## Calculated band gap, volume per atom and formation energy of crystals of space group Pm that contain nitrogen

All values below come from PBEsol calculations in VASP and give the band gap, volume per atom and formation energy of 7 crystals of space group Pm that contain nitrogen.

| crystal | band gap (eV) | volume per atom (Å³) | formation energy (eV/atom) |
|---|---|---|---|
| Al6GaBN8 | 3.74 | 10.00 | -1.266 |
| Mg3Al2Si3N8 | 2.63 | 10.60 | -1.222 |
| Y2Al3B3N8 | 1.29 | 10.15 | -1.025 |
| Ti4Ru2C3N3 | 0.00 | 9.72 | -0.713 |
| Rb2Se2SN2O3 | 1.06 | 23.78 | -0.476 |
| Ga3In3As4N2 | 0.00 | 20.63 | -0.095 |
| GaAs2N3 | 0.00 | 13.46 | 0.216 |

Of all entries, Al6GaBN8 shows the lowest formation energy, -1.266 eV/atom, and GaAs2N3 the highest formation energy, 0.216 eV/atom. Across the table, formation energies and band gaps mostly move in opposite directions. Compare Rb2Se2SN2O3 with Ti4Ru2C3N3: the formation energy of Rb2Se2SN2O3 is higher at -0.476 eV/atom (against -0.713 eV/atom), but its band gap of 1.06 eV is larger than the 0.00 eV of Ti4Ru2C3N3. Crystals that contain aluminium (3 in the table) average -1.171 eV/atom in formation energy, against -0.267 eV/atom for the others.

Some of these crystals exist only on paper. Whether each can be made lies outside what these calculations show.